We report the refractive index and minimum direct gap of 15 crystals that contain chlorine. The values were obtained from PBE+D3(BJ) calculations in VASP.

```
crystal   structure  long-wavelength refractive index  minimum direct gap (eV)
Li2ICl         P4mm                             1.868                     4.74
LiS2ClO2       Imm2                             1.796                     2.14
ZrNCl          R-3m                             2.368                     2.14
CaCl2          R-3m                             1.682                     5.55
CsCl      CsCl type                             1.682                     5.23
MgCdCl4        P2/m                             1.783                     3.85
BeBrCl         Ima2                             1.694                     5.83
ZnCl2      P4_2/nmc                             1.775                     3.80
Mg2Br3Cl       P2/m                             1.810                     4.61
CdHgCl4        C2/m                             1.961                     2.55
Sb2I3Cl3       P31m                             2.410                     2.21
LaTeCl       P6_3mc                             2.525                     2.36
SnCl4          P2/c                             1.865                     2.33
ZnCl2        Pna2_1                             1.760                     3.99
MgCl2      fluorite                             1.825                     3.79
```

A similar minimum direct gap does not guarantee a similar refractive index. LaTeCl and SnCl4 have a minimum direct gap of 2.36 eV and 2.33 eV but a refractive index of 2.525 and 1.865. Crystals with a larger minimum direct gap tend to have a lower refractive index.

A departure from this pattern appears for CdHgCl4 and LiS2ClO2. The minimum direct gap is larger for CdHgCl4 (2.55 eV) than for LiS2ClO2 (2.14 eV), yet the refractive index is higher for CdHgCl4 (1.961) than for LiS2ClO2 (1.796). The same kind of deviation occurs for Li2ICl and ZnCl2 (P4_2/nmc). Li2ICl shows the larger minimum direct gap of the two, 4.74 eV compared with 3.80 eV. Its refractive index is still higher than that of ZnCl2 (P4_2/nmc), 1.868 compared with 1.775.